**A table of longitudinal speed of sound, Grüneisen parameter, lattice parameter c and bulk modulus for crystals of space group R-3c that contain oxygen**

For 12 crystals of space group R-3c that contain oxygen, the longitudinal speed of sound, Grüneisen parameter, lattice parameter c and bulk modulus were calculated with PET-OMAD-S, using UPET 0.3.1. The results are gathered in the table below.

```
crystal  longitudinal speed of sound (km/s)  Grüneisen parameter at 300 K  c (Å)  bulk modulus (GPa)
NaNO3                                  4.64                          1.85  16.47                28.3
Ti2O3                                  7.92                          1.34  13.88               224.1
Al2O3                                 10.56                          1.32  13.02               236.8
ScBO3                                  8.82                          1.07  15.20               166.6
Rh2O3                                  6.89                          1.28  13.82               248.8
MgCO3                                  8.29                          1.13  14.91               110.2
LiNO3                                  5.94                          1.68  14.93                43.1
CdCO3                                  5.43                          1.21  16.11               100.2
InBO3                                  6.88                          0.80  15.45               161.2
GaBO3                                  8.24                          1.29  14.20               197.2
AlBO3                                 10.31                          1.23  13.72               204.0
LuBO3                                  4.76                          1.35  16.72               110.2
```

- There is a tendency in the table for the lattice parameter c to be smaller where the bulk modulus is higher.
- We should not read too much into this tendency. For LuBO3 the bulk modulus is 110.2 GPa and for LiNO3 it is 43.1 GPa, so LuBO3 has the higher bulk modulus. Its lattice parameter c, however, is larger, at 16.72 Å against 14.93 Å.
- A further exception is ScBO3 compared with MgCO3: its bulk modulus is higher (166.6 GPa against 110.2 GPa), yet its lattice parameter c is larger (15.20 Å against 14.91 Å).
- The series AlBO3 204.0 GPa, GaBO3 197.2 GPa, InBO3 161.2 GPa differs in a single element, taken further down the same group each time. Along it the bulk modulus drops at every step.